## Calculated formation energy, lattice parameter c and mean nearest-neighbour distance of crystals of space group Pmc2_1 that contain germanium

For 9 crystals of space group Pmc2_1 that contain germanium, the formation energy, lattice parameter c and mean nearest-neighbour distance were computed at the PET-OMat-S level with UPET. The results are collected in the table.

| crystal | formation energy (eV/atom) | c (Å) | mean nearest-neighbour distance (Å) |
|---|---|---|---|
| Co4SiGe | -0.301 | 4.95 | 2.334 |
| Ni2SiGe | -0.362 | 5.32 | 2.321 |
| CoCuSiGe | -0.116 | 5.37 | 2.330 |
| GaIr2Ge | -0.293 | 5.86 | 2.515 |
| V2SiGe | -0.237 | 6.04 | 2.461 |
| ZrNiGe2 | -0.345 | 6.28 | 2.512 |
| ZrPdGe2 | -0.457 | 6.36 | 2.622 |
| ZrPtGe2 | -0.506 | 6.41 | 2.625 |
| Ti2SiGe | -0.668 | 6.66 | 2.531 |

Among the crystals listed, CoCuSiGe has the highest formation energy, at -0.116 eV/atom, and Ti2SiGe the lowest, at -0.668 eV/atom. The formation energy is mostly lower where the lattice parameter c is larger. An exception is formed by V2SiGe and Ni2SiGe: the lattice parameter c of V2SiGe (6.04 Å) is larger than that of Ni2SiGe (5.32 Å), yet its formation energy (-0.237 eV/atom) is higher than that of Ni2SiGe (-0.362 eV/atom). The series ZrNiGe2 -0.345 eV/atom, ZrPdGe2 -0.457 eV/atom, ZrPtGe2 -0.506 eV/atom differs only in one element, taken successively further down its group. The formation energy decreases at every step. The lattice parameter c of Ni2SiGe (5.32 Å) is nearly the same as that of CoCuSiGe (5.37 Å), but the formation energy differs clearly: -0.362 eV/atom against -0.116 eV/atom.